## Calculated density, lattice parameter c and minimum direct gap of crystals of space group R-3c that contain oxygen

For 6 crystals of space group R-3c that contain oxygen, I calculated the density, lattice parameter c and minimum direct gap with PBE+D3(BJ) as implemented in SIESTA. The results are collected in the following table.

| crystal | density (g/cm³) | c (Å) | minimum direct gap (eV) |
|---|---|---|---|
| AlInO3 | 6.215 | 12.8912 | 1.95 |
| Ga2O3 | 6.195 | 13.5368 | 2.54 |
| CaGeO3 | 3.666 | 16.2453 | 2.75 |
| CaSiO3 | 2.813 | 16.3052 | 3.76 |
| CaCO3 | 2.691 | 16.9959 | 4.97 |
| NaNO3 | 2.256 | 16.4543 | 3.10 |

Crystals with a larger minimum direct gap tend to have a larger lattice parameter c as well, although the trend is not without exceptions. For CaSiO3 and NaNO3, the trend is reversed: CaSiO3 has the larger minimum direct gap of the two (3.76 eV and 3.10 eV), but the lattice parameter c of CaSiO3 (16.3052 Å) is smaller than that of NaNO3 (16.4543 Å). Averaged over the 3 crystals that contain calcium, the lattice parameter c is 16.5155 Å. For the remaining crystals, the mean is 14.2941 Å.